We ran PBE calculations in the unnamed code on 17 crystals of space group I4/mmm and collected their volume per atom and density in the table below. The mean atomic mass column is taken from the formula, not from any of the runs.

```
crystal,volume per atom (Å³),density (g/cm³),mean atomic mass (u)
Re3Pb,16.72,19.017,191
Ta4In,18.89,14.745,168
MgZr2Au2,22.79,8.753,120
CaPd3,17.75,8.403,90
LiMo3,14.97,8.175,74
Cd,23.25,8.028,112
Bi2Se3,30.86,7.048,131
GaSb2,25.91,6.691,104
Ti2RuC3,10.03,6.427,39
CdF2,13.72,6.069,50
NbC3,9.04,5.920,32
Cd4SbO,28.14,5.777,98
Al3SiSe4,20.42,4.319,53
Mg3ZrN2,14.80,3.593,32
Sc4GeSe,28.32,3.239,55
NaCl,23.12,2.099,29
Ca3H,34.04,1.478,30
```

There is a rough trend in the table: a higher density mostly comes with a higher mean atomic mass. An exception to watch for is NbC3. Its density of 5.920 g/cm³ is above the 3.239 g/cm³ of Sc4GeSe, and still its mean atomic mass (32 u) is lower than that of Sc4GeSe (55 u).

Although the atoms of Sc4GeSe are heavier, it is the less dense of the two because they take up more room, with a volume per atom of 28.32 Å³ against 9.04 Å³ for NbC3. Density is the mean atomic mass divided by the volume per atom, so this fully accounts for it. The highest density belongs to Re3Pb, with 19.017 g/cm³, and the lowest density to Ca3H, with 1.478 g/cm³.